Below are 8 crystals that contain iodine with their effective electron mass, effective hole mass and band gap, as calculated using GPAW 26.7.0 with LDA. Relaxation of the crystal structures had been carried out with rev-vdW-DF2 beforehand.

```json
[
  {"crystal": "Ge2SbSe2I3", "structure": "Cmcm", "electron mass (mₑ)": 0.27, "hole mass (mₑ)": 1.51, "band gap (eV)": 0.4},
  {"crystal": "Sn2SbS2I3", "structure": "Cmc2_1", "electron mass (mₑ)": 0.24, "hole mass (mₑ)": 0.78, "band gap (eV)": 0.5},
  {"crystal": "Ge2IN", "structure": "Pmn2_1", "electron mass (mₑ)": 0.33, "hole mass (mₑ)": 0.42, "band gap (eV)": 0.7},
  {"crystal": "GeSnPI", "structure": "Pmn2_1", "electron mass (mₑ)": 0.26, "hole mass (mₑ)": 0.70, "band gap (eV)": 0.8},
  {"crystal": "In2ICl", "structure": "Amm2", "electron mass (mₑ)": 0.25, "hole mass (mₑ)": 0.32, "band gap (eV)": 1.0},
  {"crystal": "Tl2ICl", "structure": "Amm2", "electron mass (mₑ)": 0.49, "hole mass (mₑ)": 0.35, "band gap (eV)": 1.5},
  {"crystal": "SnPb2I6", "structure": "P3m1", "electron mass (mₑ)": 0.31, "hole mass (mₑ)": 0.77, "band gap (eV)": 1.8},
  {"crystal": "PbI2", "structure": "Cmce", "electron mass (mₑ)": 0.30, "hole mass (mₑ)": 0.79, "band gap (eV)": 2.1}
]
```

Of all entries, Ge2SbSe2I3 has the largest effective hole mass at 1.51 mₑ, while In2ICl has the smallest at 0.32 mₑ. Sorting by band gap does not bring the effective hole masses into any recognisable pattern. As a rule, LDA gives band gaps below the measured ones. As a caveat, a calculation of this type cannot confirm that all of these crystals can be made. Some are known only on paper.